Here are 6 films that contain magnesium. For each one the table gives the band gap and electron affinity. These are calculated values, from MS2 runs in VASP. Before these calculations, each crystal structure had been relaxed with r2SCAN.

| crystal | crystal structure | film | band gap (eV) | electron affinity (eV) |
|---|---|---|---|---|
| MgPbSeS(11-20) | P-6m2 | 9.9 Å | 1.23 | 4.0 |
| MgSb2O6(100) | P4_2/mnm | 4.7 Å | 2.16 | 6.1 |
| MgTe(10-10) | P6_422 | 10.3 Å | 2.25 | 3.6 |
| MgZnTe2(11-20) | R3m | 8.8 Å | 2.44 | 3.3 |
| MgCdSeS(11-20) | P3m1 | 8.3 Å | 2.54 | 3.7 |
| MgO(10-10) | wurtzite | 8.6 Å | 3.10 | 2.4 |

On the whole, a crystal with a larger band gap has a smaller electron affinity. This is a tendency, not a law. MgSb2O6(100) and MgPbSeS(11-20) break the pattern. With 2.16 eV against 1.23 eV, MgSb2O6(100) has the larger band gap. Its electron affinity of 6.1 eV is larger than the 4.0 eV of MgPbSeS(11-20).